GPAW 26.7.0 calculations with PBE+D3(BJ) gave the defect formation energy and gap between filled and empty levels of the 10 point defects in crystals that contain arsenic in the table.

| crystal | crystal structure | defect | defect formation energy (eV) | gap between filled and empty levels (eV) |
|---|---|---|---|---|
| AlGa2AsP2 | P3m1 | As vacancy, cell of 23 atoms | 2.999 | 0.000 |
| Al2AsP | P-4m2 | As-on-Al antisite, cell of 32 atoms | 2.440 | 0.116 |
| TiAsCl | P3m1 | As vacancy, +1% biaxial strain in the (0001) plane, cell of 26 atoms | 2.064 | 0.065 |
| As2Te3 | C2/m | Te vacancy (site 1 of 3), cell of 29 atoms | 1.678 | 0.031 |
| Sb2As2Te3Se3 | R3m | Te vacancy (site 2 of 3), cell of 29 atoms | 1.375 | 0.267 |
| As2Se3 | C2/m | Se vacancy (site 3 of 3), cell of 29 atoms | 1.329 | 0.450 |
| As | R-3m | H interstitial, cell of 33 atoms | 1.139 | 0.000 |
| As2S3 | C2/m | S vacancy (site 3 of 3), cell of 29 atoms | 1.063 | 0.708 |
| Al2AsPO8 | P222 | O vacancy (next to 1 Al and 1 As), cell of 23 atoms | 0.163 | 3.651 |
| AlGaInAs3 | P3m1 | Al-on-Ga antisite, cell of 24 atoms | −0.224 | 0.338 |

A larger gap between filled and empty levels generally goes with a lower defect formation energy here, though not in every case. The tendency fails for the As-on-Al antisite in Al2AsP compared with the H interstitial in As. Its gap between filled and empty levels is larger (0.116 eV against 0.000 eV), but its defect formation energy is higher (2.440 eV against 1.139 eV). Crystals that contain phosphorus (3 in the table) average 1.256 eV in gap between filled and empty levels, while the others average 0.266 eV. The defects are neutral, and their energies are for atoms exchanged with the pure elements.